Calculated mean nearest-neighbour distance, work function and surface energy for films that contain tungsten

The table below lists the mean nearest-neighbour distance, work function and surface energy of 7 films that contain tungsten, all calculated with rev-vdW-DF2 in CP2K.

| crystal | crystal structure | film | mean nearest-neighbour distance (Å) | work function (eV) | surface energy (J/m²) |
|---|---|---|---|---|---|
| WMo2(001) | Fmmm | 13.4 Å | 2.69 | 4.720 | 3.11 |
| WMo(010) | Cmmm | 8.9 Å | 2.68 | 4.942 | 3.34 |
| NbW2(10-10) | CdI2 type | 11.7 Å | 2.66 | 4.420 | 3.63 |
| WSiGe(110) | I4mm | 18.4 Å | 2.59 | 4.631 | 2.19 |
| WSi2(001) | I4/mmm | 3.9 Å | 2.55 | 4.662 | 2.57 |
| WP2(100) | C2/m | 3.7 Å | 2.44 | 4.970 | 1.80 |
| WN(10-10) | wurtzite | 7.6 Å | 1.97 | 4.624 | 1.72 |

No obvious pattern links the mean nearest-neighbour distance of these crystals to their work function. Of the crystals listed, WP2(100) has the largest work function, at 4.970 eV, whilst NbW2(10-10) has the smallest, at 4.420 eV.